Here we look at 8 crystals of space group I-4m2. For each one, the table gives the maximum zone-centre phonon frequency without LO shift, minimum direct gap and minimum optical phonon frequency, calculated with r2SCAN using GPAW 26.7.0.

<table>
<tr><th>crystal</th><th>max. phonon at Γ, no LO shift (cm⁻¹)</th><th>minimum direct gap (eV)</th><th>min. optical phonon at Γ (cm⁻¹)</th></tr>
<tr><td>ZnCd2Te3</td><td>172.83</td><td>1.29</td><td>35.63</td></tr>
<tr><td>Zn3Se2S</td><td>299.41</td><td>2.10</td><td>67.89</td></tr>
<tr><td>Al2InSb3</td><td>327.04</td><td>1.25</td><td>50.96</td></tr>
<tr><td>SiGe</td><td>479.10</td><td>0.77</td><td>90.94</td></tr>
<tr><td>ZnCd2SeS2</td><td>298.28</td><td>1.47</td><td>41.96</td></tr>
<tr><td>SiGe2</td><td>409.71</td><td>0.73</td><td>88.80</td></tr>
<tr><td>MgScSe2I</td><td>292.73</td><td>2.33</td><td>32.72</td></tr>
<tr><td>Al2GaSb3</td><td>338.47</td><td>1.08</td><td>62.76</td></tr>
</table>

The crystal with the largest minimum direct gap is MgScSe2I (2.33 eV), and the one with the smallest minimum direct gap is SiGe2 (0.73 eV). Comparing any two crystals in the table, the one with the larger minimum direct gap will usually have the lower maximum zone-centre phonon frequency without LO shift. This is a general pattern rather than a rule without exceptions. We can see an exception when we compare Zn3Se2S with ZnCd2Te3. Zn3Se2S has the larger minimum direct gap (2.10 eV against 1.29 eV), and yet its maximum zone-centre phonon frequency without LO shift of 299.41 cm⁻¹ is higher than the 172.83 cm⁻¹ of ZnCd2Te3. We can split the table into two groups. The 3 crystals that contain selenium have an average minimum direct gap of 1.97 eV, and the other crystals average 1.02 eV.